Films with (110) faces compared by electron affinity and band gap

This table contains calculated values of electron affinity and band gap for 9 films with (110) faces. All calculations were done in GPAW using PBE.

```
crystal	crystal structure	film	electron affinity (eV)	band gap (eV)
GeSiC2(110)	I-42d	7.9 Å, H-capped	2.6	2.3
SiGe(110)	Imm2	10.3 Å, H-capped	3.8	0.7
Cs2KScCl6(110)	Fm-3m	7.8 Å	2.4	4.1
LiInTe2(110)	I-42d	6.9 Å	3.8	1.7
CsI(110)	–	11 Å, Cs at the surface	1.7	3.5
CdF2(110)	fluorite	7.7 Å	4.7	2.8
RbKAu2(110)	Heusler	11.6 Å	2.7	0.7
KCl(110)	rock salt	15.8 Å	1.4	4.4
LiI(110)	–	11 Å, I at the surface	2.2	3.6
```

- Of all crystals in the table, CdF2(110) has the largest electron affinity, at 4.7 eV. KCl(110) has the smallest, at 1.4 eV.
- For most crystals in the table, a larger electron affinity corresponds to a smaller band gap.
- One exception is CdF2(110). Its electron affinity is larger than that of RbKAu2(110) (4.7 eV against 2.7 eV), but its band gap, 2.8 eV, is larger than that of RbKAu2(110), 0.7 eV.
- The same kind of exception occurs for Cs2KScCl6(110) and CsI(110). Although Cs2KScCl6(110) has the larger electron affinity of the two (2.4 eV against 1.7 eV), its band gap is larger: 4.1 eV against 3.5 eV.